**Table of ionisation energy, electron affinity and minimum direct gap for films that contain arsenic**

This table gives the ionisation energy, electron affinity and minimum direct gap of 9 films that contain arsenic. The values come from HSE06 calculations run in VASP. These calculations start from structures relaxed with PBE.

```
crystal	crystal structure	film	ionisation energy (eV)	electron affinity (eV)	minimum direct gap (eV)
BaCd2As2(10-11)	P-3m1	3.5 Å	4.25	2.694	1.553
Ga3SbAs2(100)	I-4m2	8.4 Å	5.09	3.744	1.350
Ga3Sb2As(100)	Imm2	6.4 Å	5.12	4.337	1.227
Ga3As2P(010)	Imm2	18.0 Å	5.40	3.701	1.822
AlIn4As5(010)	Cm	8.6 Å	5.43	3.817	1.609
MgSnAs2(110)	I-42d	8.7 Å	5.59	4.109	1.712
Al3GaAs3P(11-20)	R3m	10.0 Å	5.78	4.264	1.916
Al5As4P(11-20)	R3m	8.0 Å	5.90	4.012	2.166
Al4AsP3(11-20)	R3m	5.9 Å	5.97	4.935	1.039
```

The electron affinity ranges from 2.694 eV for BaCd2As2(10-11) to 4.935 eV for Al4AsP3(11-20). Crystals with a higher ionisation energy mostly have a larger electron affinity as well. This is a tendency, and exceptions occur. Al5As4P(11-20) and Ga3Sb2As(100) go against this tendency. Al5As4P(11-20) has the higher ionisation energy of the two (5.90 eV against 5.12 eV). Yet its electron affinity is smaller (4.012 eV against 4.337 eV). A mean electron affinity of 4.257 eV holds for the 4 crystals that contain aluminium. The remaining crystals give a mean of 3.717 eV.